For 7 single layers, we calculated the band gap, ionisation energy and electron affinity. The calculations used PBEsol+D3 and were carried out in SIESTA 5.4.2. Before these calculations, the structures had already been relaxed with PBE+D3(BJ).

```
crystal    band gap (eV)  ionisation energy (eV)  electron affinity (eV)
BiSb3Te6             0.8                   5.046                    4.22
BiSbS3               0.7                   5.866                    5.20
As2Te3               0.7                   4.774                    4.09
MgIn2Se4             0.8                   5.268                    4.48
BiSbTeSe2            0.9                   5.711                    4.80
BiSbTe3              0.9                   5.154                    4.27
In2Te5               1.1                   4.910                    3.84
```

There is a clear tendency here. The electron affinity is usually larger when the ionisation energy is higher. In2Te5 and As2Te3 go against this tendency. In2Te5 has the higher ionisation energy, 4.910 eV against 4.774 eV. Yet its electron affinity is smaller, 3.84 eV against 4.09 eV. The electron affinity is largest for BiSbS3 (5.20 eV) and smallest for In2Te5 (3.84 eV). Crystals that contain antimony number 4 here. They have a mean electron affinity of 4.62 eV, while the others have one of 4.14 eV.